We computed the Poisson's ratio, formation energy and transverse speed of sound of 7 crystals of four elements at the PBE level in VASP 6.6.1, and the table gathers the values.

```
crystal             Poisson's ratio  formation energy (eV/atom)  transverse speed of sound (km/s)
Mg4Al6SO12 (I-43m)           0.3162                      -2.842                             4.103
TaAg2SbO6 (R-3)              0.2989                      -1.458                             3.122
Al2GaSb2As (P3m1)            0.2479                      -0.231                             2.696
BaSc2B2O7 (R32)              0.3875                      -2.992                             2.461
TiSnPb2O6 (P4mm)             0.3156                      -1.858                             1.972
AlInBiAs (Pmm2)              0.2829                      -0.102                             1.969
Cs2LiLaCl6 (Fm-3m)           0.3123                      -2.182                             1.547
```

As a rule, though not a strict one, the Poisson's ratio decreases as the formation energy increases. Compare TiSnPb2O6 and Cs2LiLaCl6. TiSnPb2O6 has the higher formation energy, -1.858 eV/atom against -2.182 eV/atom, yet the Poisson's ratio of TiSnPb2O6, at 0.3156, is higher than the 0.3123 of Cs2LiLaCl6.

Splitting the table, we find a mean formation energy of -2.288 eV/atom for the 4 crystals that contain oxygen and of -0.838 eV/atom for all others. At the top end of the formation energy values sits AlInBiAs with -0.102 eV/atom. At the bottom end is BaSc2B2O7 with -2.992 eV/atom.